**Crystals that contain carbon compared by minimum direct gaps**

Take 9 crystals that contain carbon. Their minimum direct gaps were worked out with HSE03 in VASP, and that is what the table shows. The crystal structures were relaxed beforehand with PBE, and these calculations start from those structures. The mean atomic mass is just the formula worked out, not something the calculations produce.

```
crystal   structure  mean atomic mass (u)  minimum direct gap (eV)
HfC          P6_3mc                  95.3                    1.241
SnC          P6_3mc                  65.4                    1.342
HfSiC2         P3m1                  57.6                    1.774
Si2GeC3      P6_3mc                  27.5                    4.017
TiSiC2       P6_3mc                  25.0                    1.508
TiSiC2         P3m1                  25.0                    1.542
SiC           P-6m2                  20.0                    3.493
Na4SiCO6         C2                  19.0                    4.362
SiC7          P-43m                  14.0                    3.756
```

- Of all the crystals here, the minimum direct gap is largest for Na4SiCO6 (4.362 eV) and smallest for HfC (1.241 eV).
- On the whole, the larger the minimum direct gap, the lower the mean atomic mass, as a rule rather than without fail.
- Compare HfSiC2 with TiSiC2 (P6_3mc). The minimum direct gap is larger for HfSiC2 (1.774 eV against 1.508 eV), but the mean atomic mass of HfSiC2 is higher (57.6 u against 25.0 u).